## Gallium-doped crystals: maximum gap near the Fermi level, change in volume per atom and distance to the site's neighbours

For 10 gallium-doped crystals, the table gives the maximum gap near the Fermi level, change in volume per atom and distance to the site's neighbours as calculated with PBEsol in VASP 6.6.1.

```
crystal,crystal structure,defect,max. gap near the Fermi level (eV),change in volume (%),mean distance to neighbours (Å)
AlAs,Cmc2_1,"Ga-doped, −1% biaxial strain in the (10-10) plane, cell of 32 atoms",1.4,-0.04,2.447
MgCdTe2,R3m,"Ga-doped, +0.75% biaxial strain in the (0001) plane, cell of 28 atoms",1.0,0.25,2.777
AlN,wurtzite,"Ga-doped, cell of 36 atoms",4.0,0.49,1.943
ScInO3,R3c,"Ga-doped, cell of 40 atoms",2.9,-1.48,2.061
BN,zinc blende,"Ga-doped, cell of 54 atoms",4.1,3.12,1.784
Sr2HfTiO6,I4/m,"Ga-doped, cell of 40 atoms",2.8,0.34,1.982
C,diamond,"Ga-doped, +0.5% biaxial strain in the (111) plane, cell of 32 atoms",3.1,2.29,1.803
ZnSiN2,R-3m,"Ga-doped, cell of 28 atoms",1.8,1.34,2.197
ScAl2InO6,R3,"Ga-doped, cell of 40 atoms",3.4,1.15,1.993
HfSi2SnO8,I-4m2,"Ga-doped, cell of 36 atoms",2.7,1.75,1.808
```

For maximum gap near the Fermi level, the values run between 1.0 eV for Ga-doped MgCdTe2 and 4.1 eV for Ga-doped BN. Crystals with a larger distance to the site's neighbours mostly have a smaller maximum gap near the Fermi level.

Compare Ga-doped ScAl2InO6 with Ga-doped HfSi2SnO8: Ga-doped ScAl2InO6 has the larger distance to the site's neighbours, 1.993 Å against 1.808 Å, while its maximum gap near the Fermi level of 3.4 eV is larger than the 2.7 eV of Ga-doped HfSi2SnO8. Ga-doped AlN and Ga-doped C likewise go against it. With 1.943 Å, Ga-doped AlN has a larger distance to the site's neighbours than Ga-doped C with 1.803 Å, yet the maximum gap near the Fermi level of Ga-doped AlN (4.0 eV) is larger than that of Ga-doped C (3.1 eV).